The table below lists the lattice parameter b and volume per atom of 12 crystals of space group Immm that contain carbon, as calculated with r2SCAN in the unnamed plane-wave code.

| crystal | b (Å) | volume per atom (Å³) |
|---|---|---|
| TaNb2C3 | 4.47 | 11.21 |
| Hf3CN2 | 4.56 | 11.90 |
| Ta3W2C5 | 4.42 | 10.80 |
| Ta2VC3 | 4.38 | 10.49 |
| Ti2VC3 | 4.26 | 9.68 |
| HfTa2C3 | 4.52 | 11.50 |
| HfTa6C7 | 4.49 | 11.27 |
| Ta2NbC3 | 4.47 | 11.16 |
| Ti3CN2 | 4.25 | 9.68 |
| Zr3CN2 | 4.62 | 12.40 |
| ZrTi2C3 | 4.48 | 11.17 |
| Ti2TaC3 | 4.38 | 10.48 |

As a rule, though with some exceptions, the crystals with a larger lattice parameter b are also those with a larger volume per atom. One departure concerns ZrTi2C3 and TaNb2C3. With a lattice parameter b of 4.48 Å, ZrTi2C3 exceeds TaNb2C3 (4.47 Å), while its volume per atom, at 11.17 Å³, is smaller than that of TaNb2C3, at 11.21 Å³.